Listed below are 10 crystals of space group Pm-3m with their density and volume per atom, as computed with PBE+D3(BJ) in Quantum ESPRESSO 7.5. The mean atomic mass given in the table derives from the formula alone.

```
crystal	mean atomic mass (u)	density (g/cm³)	volume per atom (Å³)
Mg4SO3	22.16	3.17	11.59
Mg3ZnS4	33.32	3.29	16.83
SrB6	21.78	3.51	10.29
Mg3ZnO4	25.29	4.42	9.49
Mg3ZnSe4	56.77	4.81	19.60
LaB6	29.11	4.83	10.00
Te	127.60	6.79	31.19
Sn	118.71	7.00	28.17
Sb	121.76	7.06	28.65
Bi	208.98	10.33	33.59
```

The volume per atom and the mean atomic mass tend to increase together across the table. Contrary to this tendency, the mean atomic mass of Mg4SO3 (22.16 u) is lower than that of LaB6 (29.11 u), even though the volume per atom of Mg4SO3 (11.59 Å³) is larger than that of LaB6 (10.00 Å³). The volume per atom ranges from 9.49 Å³ for Mg3ZnO4 to 33.59 Å³ for Bi. For Mg3ZnO4 9.49 Å³, Mg3ZnS4 16.83 Å³, Mg3ZnSe4 19.60 Å³, which differ only in one element taken from successive periods of the same group, the volume per atom increases steadily. For the 4 crystals that contain magnesium, the volume per atom averages 14.38 Å³. The remaining crystals average 23.65 Å³.